We calculated the work function and density of states near the Fermi level for 8 films with (100) faces with r2SCAN in the unnamed code, and the results are listed below. A different method, PBEsol, was used earlier to relax the crystal structures.

| crystal | crystal structure | film | work function (eV) | DOS within 0.2 eV of the Fermi level (states/eV per atom) |
|---|---|---|---|---|
| Co3Pd2PtO6(100) | C2/m | 14.7 Å | 4.93 | 0.28 |
| NiRhAs(100) | P4/nmm | 8.9 Å | 4.91 | 0.51 |
| NiPd2IrGe2(100) | P4/nmm | 7.4 Å | 4.76 | 0.48 |
| HfTa4C5(100) | C2/m | 4.6 Å | 4.52 | 0.49 |
| YRu2Si2(100) | I4/mmm | 8.3 Å | 4.45 | 0.62 |
| TaNb3V2C6(100) | C2/m | 9.2 Å | 4.11 | 0.42 |
| Zr2Ga(100) | I4/mcm | 9.9 Å | 3.04 | 0.89 |
| La3Sc(100) | Imm2 | 9.0 Å | 2.83 | 1.56 |

The largest work function belongs to Co3Pd2PtO6(100) (4.93 eV), and the smallest to La3Sc(100) (2.83 eV). Crystals with a larger work function mostly have a lower density of states near the Fermi level. The trend is not followed by NiRhAs(100) and TaNb3V2C6(100). The work function of NiRhAs(100) is larger (4.91 eV, against 4.11 eV for TaNb3V2C6(100)), while the density of states near the Fermi level of NiRhAs(100), at 0.51 states/eV per atom, is higher than the 0.42 states/eV per atom of TaNb3V2C6(100).